Computed mean nearest-neighbour distance and electron affinity of sheets that contain nitrogen

Calculated values of the mean nearest-neighbour distance and electron affinity are reported for 11 sheets that contain nitrogen. All calculations were performed with Quantum ESPRESSO 7.5 at the PBE level.

```
crystal,mean nearest-neighbour distance (Å),electron affinity (eV)
Sn2BrN,2.3916,4.737
GeSnBrN,2.2245,4.452
Ge2BrN,2.1796,4.265
AsN,1.9104,3.200
B2PN,1.5630,3.161
GaN,1.8550,3.124
SbN,2.1069,3.058
SbAsN2,1.9606,3.034
Ga3AlN4,1.8297,2.875
GaAlN2,1.8178,2.677
GaAl3N4,1.8125,2.527
```

The upper end of the electron affinity range is occupied by Sn2BrN (4.737 eV) and the lower end by GaAl3N4 (2.527 eV). In most cases, the mean nearest-neighbour distance is larger where the electron affinity is larger. This tendency is not followed by B2PN and SbAsN2. Although the electron affinity of B2PN is larger (3.161 eV against 3.034 eV), its mean nearest-neighbour distance of 1.5630 Å is smaller than the 1.9606 Å of SbAsN2.